Crystals of two elements: volumes per atom

For 10 crystals of two elements, the table reports the volumes per atom. These are calculated values: LAMMPS was used with EAM throughout. Please keep in mind that the mean atomic mass follows from the formula alone and did not come out of the calculations.

| crystal | structure | volume per atom (Å³) | mean atomic mass (u) |
|---|---|---|---|
| Al3Ni | Pmmm | 13.87 | 34.91 |
| AlCu3 | Cu3Au type | 11.98 | 54.41 |
| FeCo | Fd-3m | 11.29 | 57.39 |
| AlAg | R-3m | 16.72 | 67.43 |
| Cu3Pd | Pmmm | 12.72 | 74.26 |
| CoW | CsCl type | 13.76 | 121.39 |
| Ag3Pb | Cu3Au type | 20.31 | 132.70 |
| Pd2Pt | I4/mmm | 14.68 | 135.97 |
| TiTa3 | Fm-3m | 17.89 | 147.68 |
| AgAu3 | Pmm2 | 16.89 | 174.69 |

The largest volume per atom in the table belongs to Ag3Pb, at 20.31 Å³. The smallest belongs to FeCo, at 11.29 Å³. As a general tendency, the volume per atom is larger where the mean atomic mass is higher. Compare FeCo with Al3Ni. Although FeCo has the higher mean atomic mass (57.39 u, against 34.91 u for Al3Ni), its volume per atom of 11.29 Å³ is smaller than the 13.87 Å³ of Al3Ni. The mean volume per atom is 17.97 Å³ for the 3 crystals that contain silver and 13.74 Å³ for all the others.